We calculated formation energy, Fermi velocity and volume per atom for 14 crystals of space group P4/mmm with AM05 in VASP 6.6.1, and the results are collected in the table below.

```json
[
  {"crystal": "TaAlIr2", "formation energy (eV/atom)": -0.817, "mean Fermi velocity (×10⁵ m/s)": 7.12, "volume per atom (Å³)": 14.4},
  {"crystal": "Al2CoNi", "formation energy (eV/atom)": -0.645, "mean Fermi velocity (×10⁵ m/s)": 3.82, "volume per atom (Å³)": 11.5},
  {"crystal": "Ga2PdPt", "formation energy (eV/atom)": -0.573, "mean Fermi velocity (×10⁵ m/s)": 8.30, "volume per atom (Å³)": 14.5},
  {"crystal": "Ga2NiPt", "formation energy (eV/atom)": -0.471, "mean Fermi velocity (×10⁵ m/s)": 6.42, "volume per atom (Å³)": 13.2},
  {"crystal": "InPbSe2", "formation energy (eV/atom)": -0.452, "mean Fermi velocity (×10⁵ m/s)": 5.97, "volume per atom (Å³)": 26.9},
  {"crystal": "In2Pd", "formation energy (eV/atom)": -0.363, "mean Fermi velocity (×10⁵ m/s)": 9.77, "volume per atom (Å³)": 20.8},
  {"crystal": "In2Rh", "formation energy (eV/atom)": -0.317, "mean Fermi velocity (×10⁵ m/s)": 7.19, "volume per atom (Å³)": 20.8},
  {"crystal": "TaNbRu2", "formation energy (eV/atom)": -0.250, "mean Fermi velocity (×10⁵ m/s)": 3.96, "volume per atom (Å³)": 15.5},
  {"crystal": "TiNbAsC", "formation energy (eV/atom)": -0.230, "mean Fermi velocity (×10⁵ m/s)": 5.53, "volume per atom (Å³)": 13.8},
  {"crystal": "NbAlCu2", "formation energy (eV/atom)": -0.124, "mean Fermi velocity (×10⁵ m/s)": 4.88, "volume per atom (Å³)": 13.7},
  {"crystal": "In2Ir", "formation energy (eV/atom)": -0.102, "mean Fermi velocity (×10⁵ m/s)": 8.13, "volume per atom (Å³)": 19.9},
  {"crystal": "In2Co", "formation energy (eV/atom)": -0.017, "mean Fermi velocity (×10⁵ m/s)": 4.77, "volume per atom (Å³)": 18.8},
  {"crystal": "In2Cu", "formation energy (eV/atom)": 0.079, "mean Fermi velocity (×10⁵ m/s)": 11.59, "volume per atom (Å³)": 20.8},
  {"crystal": "ZnNiRu2", "formation energy (eV/atom)": 0.209, "mean Fermi velocity (×10⁵ m/s)": 3.15, "volume per atom (Å³)": 12.5}
]
```

For formation energy, the range runs from -0.817 eV/atom for TaAlIr2 up to 0.209 eV/atom for ZnNiRu2. There is no obvious pattern connecting formation energy with volume per atom in the table. Taking the 3 crystals that contain aluminium as one group, their mean formation energy is -0.529 eV/atom, while the rest of the table averages -0.226 eV/atom.